Calculations with r2SCAN, carried out in VASP 6.6.1, provide the degree of spin polarisation near the Fermi level and net spin moment per atom of the 13 crystals that contain manganese listed below. All crystal structures had been relaxed with PBE before the present calculations were made. The mean atomic mass listed in the table is obtained from the formula and not from the calculations.

| crystal | structure | degree of spin polarisation (%) | mean atomic mass (u) | net moment per atom (μB) |
|---|---|---|---|---|
| MnFe3CoPt3 | P-4m2 | 50.19 | 108.3 | 2.0 |
| MnPtSb | half-Heusler | 41.53 | 123.9 | 1.4 |
| MnCo7 | Cmm2 | 69.91 | 58.4 | 2.0 |
| MnFeNi4Pt2 | P-4m2 | 36.19 | 92.0 | 1.3 |
| MnFeCo2Ni4 | P-4m2 | 57.89 | 57.9 | 1.6 |
| Rb2MnAuCl6 | P-3m1 | 97.08 | 63.6 | 0.4 |
| Mn3Ga | P6_3/mmc | 21.52 | 58.6 | 2.2 |
| MnCu2SnS4 | I-42m | 17.25 | 53.6 | 0.6 |
| TiMnN | I-4m2 | 8.87 | 38.9 | 1.0 |
| Mn2O3 | R-3c | 100.00 | 31.6 | 1.6 |
| Mn3Al3IrSn | P-6m2 | 47.83 | 69.6 | 1.2 |
| MnCuTe2 | P-3m1 | 76.46 | 93.4 | 1.0 |
| Mn5Pd3Pt2 | P2/m | 2.12 | 98.4 | 2.3 |

No clear relation between net spin moment per atom and degree of spin polarisation near the Fermi level is apparent in this table. The highest degree of spin polarisation near the Fermi level in the table belongs to Mn2O3 (100.00 %). The lowest belongs to Mn5Pd3Pt2 (2.12 %).